In this example we consider 8 point defects in crystals that contain hafnium. For each of them the outward shift of the neighbours and density of states near the Fermi level were calculated at the r2SCAN+D3(BJ) level using VASP 6.6.1, and the results are collected in the following table.

\begin{tabular}{lrrrr}
\hline
crystal & crystal structure & defect & mean outward shift of neighbours (Å) & DOS within 0.4 eV of the Fermi level (states/eV per atom) \\
\hline
HfTaSe4 & P-3m1 & Hf-on-Ta antisite, cell of 24 atoms & 0.04 & 0.30 \\
HfTaTe4 & P-3m1 & Hf vacancy, cell of 23 atoms & -0.05 & 0.58 \\
HfSiTe & P4/nmm & Te-on-Si antisite, cell of 24 atoms & 0.10 & 0.21 \\
HfTe2 & CdI2 type & Hf vacancy, cell of 26 atoms & 0.01 & 0.36 \\
HfTeSe & P3m1 & Hf vacancy, cell of 26 atoms & 0.13 & 0.21 \\
HfTiSe4 & P-3m1 & Se vacancy (next to 3 Ti), cell of 23 atoms & 0.30 & 0.42 \\
Hf3Te3Se2S & P3m1 & Se-on-S antisite, cell of 36 atoms & 0.04 & 0.17 \\
HfSnTe3S & Pm & Te vacancy (site 3 of 3), cell of 23 atoms & 0.20 & 0.23 \\
\hline
\end{tabular}

We find no clear connection between density of states near the Fermi level and outward shift of the neighbours among these crystals. Of the crystals in the table, the Se vacancy in HfTiSe4 has the largest outward shift of the neighbours, 0.30 Å, and the Hf vacancy in HfTaTe4 has the smallest, −0.05 Å.